Using r2SCAN as implemented in VASP, we computed the lattice parameter c and volume per atom of 12 crystals of the NiAs type. The table below summarizes these values.

\begin{tabular}{lrr}
\hline
crystal & c (Å) & volume per atom (Å³) \\
\hline
YSb & 7.488 & 30.82 \\
InSe & 7.258 & 25.42 \\
NbAs & 6.972 & 17.55 \\
ScTe & 6.894 & 25.77 \\
HgS & 6.651 & 21.68 \\
GaAs & 6.326 & 19.12 \\
MoC & 5.695 & 10.49 \\
NbC & 5.381 & 11.42 \\
CoTe & 5.324 & 17.20 \\
ZrC & 5.318 & 13.05 \\
FeTe & 5.098 & 19.95 \\
MgO & 5.081 & 9.36 \\
\hline
\end{tabular}

Crystals with a larger volume per atom tend to have a larger lattice parameter c as well. The trend does not hold for FeTe and MoC. Although the volume per atom of FeTe, 19.95 Å³, is larger than that of MoC, 10.49 Å³, its lattice parameter c is smaller, at 5.098 Å against 5.695 Å. For the 3 crystals that contain carbon, the mean volume per atom comes to 11.65 Å³, against 20.76 Å³ for all others.